### Table of maximum shift of a host atom and maximum gap near the Fermi level for point defects in crystals that contain lead

Maximum shift of a host atom and maximum gap near the Fermi level of 10 point defects in crystals that contain lead, from PBEsol calculations in VASP.

```
crystal	crystal structure	defect	max. shift of a host atom (Å)	max. gap near the Fermi level (eV)
Pb6Te2Se3S	Pm	Se-on-Pb antisite (site 2 of 6), cell of 24 atoms	0.32	0.460
CdPbTeSe	R3m	Pb vacancy, +3% biaxial strain in the (0001) plane, cell of 27 atoms	0.22	0.556
Sn3PbO8	Cmmm	O vacancy (site 1 of 3), cell of 23 atoms	0.60	0.827
ZrTi2Pb3O9	Pm	Pb vacancy (6-fold site), cell of 29 atoms	0.66	1.182
TiSnPb2O6	P4mm	Sn-on-Pb antisite (12-fold site), cell of 30 atoms	0.06	1.325
CsRbSn2Pb2O7	P3	Sn vacancy (site 1 of 2), cell of 25 atoms	0.43	1.456
PbGeO3	cubic perovskite	Ge vacancy, cell of 39 atoms	0.46	1.565
CaTi2PbO6	P4mm	Pb-on-Ti antisite (site 1 of 2), cell of 40 atoms	0.16	1.942
PbF2	Pnma	F vacancy (3-fold site), cell of 23 atoms	0.19	2.694
CaPbF4	R-3m	Ca vacancy, −1% biaxial strain in the (0001) plane, cell of 23 atoms	0.48	3.443
```

No clear link between maximum shift of a host atom and maximum gap near the Fermi level appears here. The Ca vacancy in CaPbF4 tops the table in maximum gap near the Fermi level with 3.443 eV, and the Se-on-Pb antisite in Pb6Te2Se3S comes last with 0.460 eV.